Results for crystals that contain phosphorus: mean nearest-neighbour distance, density and bulk modulus

For this report I calculated the mean nearest-neighbour distance, density and bulk modulus of 6 crystals that contain phosphorus with PBE+D3(BJ), using VASP, and the results are collected in the table.

| crystal | mean nearest-neighbour distance (Å) | density (g/cm³) | bulk modulus (GPa) |
|---|---|---|---|
| ZrHfP2Cl2 (Pm) | 2.56 | 4.9 | 32.70 |
| WMoP2Cl2 (P-6m2) | 2.49 | 6.7 | 67.64 |
| B2PN (Cm) | 1.61 | 2.9 | 192.99 |
| In2AsP (P-4m2) | 2.58 | 5.2 | 59.35 |
| ScNbP2Cl2 (Pm) | 2.48 | 4.1 | 82.66 |
| CuAsPCl (P3m1) | 2.46 | 4.7 | 49.23 |

As far as I can see, the density tends to be higher where the mean nearest-neighbour distance is larger, with some exceptions. An example that breaks the pattern is ZrHfP2Cl2 compared with WMoP2Cl2. Its mean nearest-neighbour distance (2.56 Å) is larger than that of WMoP2Cl2 (2.49 Å), and still its density (4.9 g/cm³) is lower than the 6.7 g/cm³ of WMoP2Cl2. WMoP2Cl2 and CuAsPCl have nearly the same mean nearest-neighbour distance (2.49 Å and 2.46 Å), but their densities are clearly different, at 6.7 g/cm³ and 4.7 g/cm³. I found the largest mean nearest-neighbour distance for In2AsP, at 2.58 Å, while the smallest belongs to B2PN, at 1.61 Å.